**Computed density, basal-plane Drude plasma energy, mean nearest-neighbour distance and basal-plane product of resistivity and mean free path of selected crystals that contain tungsten**

For 12 crystals that contain tungsten, the density, basal-plane Drude plasma energy, mean nearest-neighbour distance and basal-plane product of resistivity and mean free path were calculated with PBEsol, using the unnamed code, and are listed in the table.

| crystal | structure | density (g/cm³) | basal-plane Drude plasma energy (eV) | mean nearest-neighbour distance (Å) | basal-plane product of resistivity and mean free path (×10⁻¹⁶ Ω m²) |
|---|---|---|---|---|---|
| WSi2C3 | P3m1 | 6.87 | 3.235 | 1.907 | 18.1 |
| VWCS | R3m | 9.72 | 5.292 | 2.177 | 7.6 |
| VWGe4 | P4/mmm | 9.97 | 4.013 | 2.643 | 13.9 |
| Ti3Ru2W | P4/mmm | 10.04 | 6.141 | 2.656 | 7.8 |
| W2Si3 | I4/mmm | 11.02 | 5.541 | 2.596 | 8.4 |
| WMoGe | I-4m2 | 11.72 | 4.570 | 2.547 | 12.1 |
| WMoN2 | P-6m2 | 12.78 | 7.394 | 2.161 | 6.0 |
| WMoC | P3m1 | 13.13 | 6.206 | 2.105 | 8.8 |
| HfWN2 | P-6m2 | 15.03 | 2.222 | 2.189 | 31.8 |
| TiW3 | P4/mmm | 16.01 | 7.355 | 2.718 | 6.7 |
| W3N2 | R-3m | 17.20 | 8.253 | 2.160 | 5.6 |
| TaW | P4/nmm | 18.32 | 7.786 | 2.758 | 6.9 |

Among these crystals, TaW has the highest density (18.32 g/cm³) and WSi2C3 the lowest (6.87 g/cm³). Crystals with a higher density tend to have a higher basal-plane Drude plasma energy as well.

One exception is HfWN2. Its density of 15.03 g/cm³ is higher than the 10.04 g/cm³ of Ti3Ru2W, but its basal-plane Drude plasma energy, 2.222 eV, is lower than that of Ti3Ru2W, 6.141 eV. Of the crystals listed, 3 contain carbon. Their mean density is 9.91 g/cm³, compared with 13.57 g/cm³ for the others.